## Results for crystals that contain hafnium: effective electron mass and minimum direct gap

Calculations with mBJ in VASP 6.6.1 gave the effective electron mass and minimum direct gap shown below for 17 crystals that contain hafnium. The geometries used here come from an earlier relaxation with PBEsol. No calculation is needed for the mean atomic mass, which follows from the formula.

```
crystal     structure  electron mass (mₑ)  mean atomic mass (u)  minimum direct gap (eV)
Hf2NiPtSn2        R3m                0.78                141.36                    1.228
Sr2HfSnS6       P-3m1                0.43                 66.48                    1.568
HfGe5N8          R-3m                0.22                 46.69                    2.110
Hf2GeN4            Pm                0.49                 69.38                    2.379
Ba3HfSn2O9     P4/mmm                0.33                 64.79                    3.507
HfSn2Pb3O9     P4/mmm                0.42                 78.77                    3.830
HfSi2SnO8        Immm                0.40                 40.11                    4.048
HfZn4SiO8         I-4                0.44                 42.58                    4.552
HfSO            P2_13                1.07                 75.52                    4.701
HfGeO4       P2_12_12                0.54                 52.52                    4.849
Zr3HfO8          C222                0.81                 48.35                    5.082
Hf2SiSnO8       I-4m2                0.71                 52.65                    5.376
Sr2HfSnO6        C2/m                0.52                 56.84                    5.576
ZrHfGe2O8         I-4                1.86                 45.25                    5.641
HfO2           rutile                0.88                 70.16                    5.686
HfSiGe2O8          C2                0.85                 39.99                    7.225
Li8HfO6           R-3                2.22                 22.00                    7.410
```

The effective electron mass ranges from 0.22 mₑ for HfGe5N8 to 2.22 mₑ for Li8HfO6. Most crystals with a larger minimum direct gap also show a larger effective electron mass. HfSi2SnO8 departs from the tendency relative to Hf2NiPtSn2: a larger minimum direct gap (4.048 eV against 1.228 eV) with a smaller effective electron mass (0.40 mₑ against 0.78 mₑ). Sr2HfSnO6 and ZrHfGe2O8 have nearly the same minimum direct gap (5.576 eV and 5.641 eV) but clearly different effective electron masses (0.52 mₑ and 1.86 mₑ).